## A table of density and mean nearest-neighbour distance for crystals that contain platinum

Consider the 15 crystals that contain platinum in the table below, whose density and mean nearest-neighbour distance have been obtained from PBEsol calculations run in VASP. The mean atomic mass is fixed by the formula, so it is not among the calculated results.

```
crystal        structure  mean atomic mass (u)  density (g/cm³)  mean nearest-neighbour distance (Å)
MgPtO2              R-3m                  62.8            9.338                                1.946
NiPtF6               R-3                  46.0            6.444                                1.961
Co3PtRuSi10         Imm2                  50.3            6.143                                2.317
NiPt3Si4          Cmc2_1                  94.5           11.074                                2.365
PtGe         zinc blende                 133.9           10.403                                2.403
Al4Pt3              C2/m                  99.0            9.722                                2.464
PtTeS                 Cm                 118.2            9.200                                2.491
La2PtSi6            Amm2                  71.3            5.922                                2.530
MnCuPt              P3m1                 104.5           12.961                                2.586
MnAl2FePt4          R-3m                 118.1           13.829                                2.621
TiAl3NiPt           Amm2                  63.8            7.593                                2.632
Ni2Pt12Ru           I4/m                 170.6           19.729                                2.704
Nb2NiPt             Pmm2                 109.9           12.185                                2.715
ErPt5             P6/mmm                 190.4           17.851                                2.722
La2PdPtBi2           R3m                 166.2           10.293                                2.956
```

As a rule, though not without exceptions, a higher mean atomic mass goes together with a higher density in this table. A case that runs against it is PtTeS, whose mean atomic mass of 118.2 u exceeds the 94.5 u of NiPt3Si4, while its density of 9.200 g/cm³ is lower than the value for NiPt3Si4, 11.074 g/cm³.

Why is PtTeS less dense than NiPt3Si4 when its atoms are heavier? The answer is the room those atoms take up. With a volume per atom of 21.3 Å³, against 14.2 Å³ for NiPt3Si4, the denominator in mean atomic mass over volume per atom grows by more than the numerator, and the density of PtTeS comes out lower. Taking the 3 crystals that contain silicon as one group, we find a mean density of 7.713 g/cm³, and for all other crystals 11.629 g/cm³. The density ranges from 5.922 g/cm³ for La2PtSi6 up to 19.729 g/cm³ for Ni2Pt12Ru.